### Table of surface energy, mean nearest-neighbour distance and work function for films that contain antimony

The table covers 8 films that contain antimony. Each row gives the surface energy, mean nearest-neighbour distance and work function as calculated with r2SCAN+rVV10 in the unnamed code.

```
crystal             crystal structure    film  surface energy (J/m²)  mean nearest-neighbour distance (Å)  work function (eV)
SbO2(001)                        C2/c  11.8 Å                    1.6                                1.961                5.29
NiSb2(010)                       Pnnm   6.3 Å                    1.1                                2.494                4.52
InCu2Sb(11-20)                  P-6m2   8.4 Å                    1.1                                2.564                4.60
Rb2SbCl6(111)                   Fm-3m   5.8 Å                    0.2                                2.711                5.21
YPtSb(110)               half-Heusler   9.2 Å                    1.4                                2.749                3.62
BaSrCa2Sb2O(100)                 I4mm   7.2 Å                    1.1                                2.762                3.25
In2AuSb3(010)                    Imm2   7.0 Å                    0.6                                2.762                4.95
Ca3Ag3SbAs2(10-10)              P-62m  12.5 Å                    1.1                                2.785                2.33
```

The mean nearest-neighbour distance ranges from 1.961 Å for SbO2(001) up to 2.785 Å for Ca3Ag3SbAs2(10-10). There is a tendency for the work function to be smaller where the mean nearest-neighbour distance is larger. Rb2SbCl6(111) has a larger mean nearest-neighbour distance than NiSb2(010) (2.711 Å vs. 2.494 Å), yet the work function of Rb2SbCl6(111) is larger: 5.21 eV vs. 4.52 eV. YPtSb(110) and In2AuSb3(010) have nearly the same mean nearest-neighbour distance (2.749 Å and 2.762 Å), but clearly different work functions: 3.62 eV and 4.95 eV.